The change in volume per atom, density of states near the Fermi level and distance to the site's neighbours of point defects in crystals that contain silicon

The table below lists the change in volume per atom, density of states near the Fermi level and distance to the site's neighbours of 8 point defects in crystals that contain silicon, all calculated with PBEsol in Quantum ESPRESSO 7.5.

| crystal | crystal structure | defect | change in volume (%) | DOS within 0.4 eV of the Fermi level (states/eV per atom) | mean distance to neighbours (Å) |
|---|---|---|---|---|---|
| Si5C | P-6m2 | 10% B | -8.3 | 0.18 | 1.665 |
| NiSi2 | fluorite | Sb-doped, cell of 24 atoms | 4.2 | 0.31 | 2.462 |
| NiSi | Pnma | 25% Ge | 2.7 | 0.28 | 2.466 |
| CoNi3Si4 | Pmn2_1 | 16.7% Ag | 4.6 | 0.28 | 2.606 |
| Si7Sn3 | I-4m2 | 16.7% Al | -1.7 | 0.14 | 2.630 |
| WSiGe | I4mm | Hf-doped, cell of 27 atoms | 1.7 | 0.24 | 2.707 |
| PtSi | Pnma | 25% In | 6.9 | 0.23 | 2.757 |
| Mo3Si | Pm-3n | 8.33% W | 0.2 | 0.47 | 2.824 |

The distance to the site's neighbours spans a range from 1.665 Å for Si5C with 10% B up to 2.824 Å for Mo3Si with 8.33% W. One looks in vain here for a clear link between the change in volume per atom and the distance to the site's neighbours.